### Calculated band gaps of crystals of space group Imm2 that contain phosphorus

The table reports band gaps for 7 crystals of space group Imm2 that contain phosphorus. These values were not measured but calculated, with PBE+D3 in GPAW. Prior to these calculations, the structures were relaxed with PBE. The mean atomic mass is not a result of the calculations but follows directly from the chemical formula.

```
crystal     mean atomic mass (u)  band gap (eV)
Al2InAs2P                   58.3            1.3
AlGaInP3                    50.7            1.4
Ga3As2P                     65.0            0.6
Zn3Ge3P4F4                  43.9            0.0
In5AsP4                     77.3            0.2
Al2GaAs2P                   50.8            1.5
AlGaTlP3                    65.7            0.7
```

When the crystals are compared by mean atomic mass, no consistent pattern in the band gap emerges. Averaged over the 4 crystals that contain aluminium, the band gap is 1.2 eV. For the other crystals, the average is 0.3 eV.